## Volume per atom, formation energy and density of crystals of three elements

Each row is one of 12 crystals of three elements, with its calculated volume per atom, formation energy and density. The method was SevenNet-l3i5, and the program was SevenNet.

```
crystal            volume per atom (Å³)  formation energy (eV/atom)  density (g/cm³)
CoNi2W (F-43m)                    12.04                      −0.014           12.422
ZrHfO4 (I4_1/a)                   11.52                      −3.403            8.020
BaRh2As2 (I4/mmm)                 21.99                      −0.842            7.446
HgZnTe2 (R3m)                     33.10                      −0.307            6.537
ZrSnTe4 (P-4m2)                   32.49                      −0.386            6.135
Sn2TeSe (P4/mmm)                  30.31                      −0.335            6.082
B2SbAs (R3m)                      15.85                       0.206            5.716
CdPbTe2 (P3m1)                    41.96                      −0.350            5.688
CsHfSb (P4/nmm)                   42.85                      −0.391            5.596
Ti6GaAs (P-6m2)                   16.06                      −0.469            5.582
Cu3SeS2 (P-6m2)                   18.09                      −0.175            5.106
MgGeO3 (Cm)                       11.30                      −1.931            4.259
```

The volume per atom does not follow the formation energy in any clear way. The formation energy of B2SbAs is the highest here, at 0.206 eV/atom. That of ZrHfO4 is the lowest, at −3.403 eV/atom.